Ionisation energy and electron affinity of sheets that contain antimony

The table below covers 6 sheets that contain antimony. The ionisation energy and electron affinity in it were calculated with r2SCAN, using VASP. We took the structures as relaxed with rev-vdW-DF2 and then ran the calculations on them.

```
crystal	form	ionisation energy (eV)	electron affinity (eV)
GeSb2Te2S2	2 layers	5.0	4.856
GeSb2Te3Se	single layer	5.2	4.654
SnSb2Te4	2 layers	4.7	4.231
GeSnSb4Te8	2 layers	4.6	4.167
PbSb2Te4	2 layers	4.8	4.284
GeSb2Te4	2 layers	4.6	4.179
```

Now compare electron affinity with ionisation energy: crystals with a larger electron affinity mostly have a higher ionisation energy too. Not every crystal fits, though. GeSb2Te2S2 has an electron affinity of 4.856 eV against 4.654 eV for GeSb2Te3Se, but its ionisation energy, at 5.0 eV, is lower than the 5.2 eV of GeSb2Te3Se.